Fermi velocity and density of states near the Fermi level of crystals that contain tungsten

This table covers Fermi velocity and density of states near the Fermi level for 14 crystals that contain tungsten. The numbers come from calculations. They were run in Elk with LDA. Before these calculations, the structures were relaxed. The method for that step was PBEsol. The mean atomic mass is known from the formula alone. The calculations do not produce it.

```
crystal  structure  mean Fermi velocity (×10⁵ m/s)  DOS within 0.2 eV of the Fermi level (states/eV per atom)  mean atomic mass (u)
Hf2W          Fmmm                            3.59                                                      1.359                   180
NiW2      fluorite                            3.67                                                      1.234                   142
Nb2W          Fmmm                            5.84                                                      0.877                   123
Ga3W        I4/mmm                            3.50                                                      0.728                    98
WSe3     ReO3 type                            6.01                                                      0.691                   105
WMo3          P2/m                            7.18                                                      0.591                   118
NbW      CsCl type                            8.52                                                      0.566                   138
WMo2          Fmmm                            7.79                                                      0.550                   125
W2Mo        I4/mmm                            7.46                                                      0.509                   155
NbWMo2     Heusler                            7.28                                                      0.483                   117
TaWMo2     Heusler                            7.39                                                      0.463                   139
NbW2     CdI2 type                            8.06                                                      0.450                   154
TaW2        I4/mmm                            8.33                                                      0.376                   183
TaWC          P3m1                            6.72                                                      0.329                   126
```

The Fermi velocity and the density of states near the Fermi level tend to move in opposite directions. A higher Fermi velocity usually comes with a lower density of states near the Fermi level. An exception is NbW compared with TaWC. Its Fermi velocity is higher: 8.52 ×10⁵ m/s versus 6.72 ×10⁵ m/s. Its density of states near the Fermi level is higher: 0.566 states/eV per atom versus 0.329 states/eV per atom. The top value of the density of states near the Fermi level belongs to Hf2W: 1.359 states/eV per atom. The bottom value belongs to TaWC: 0.329 states/eV per atom.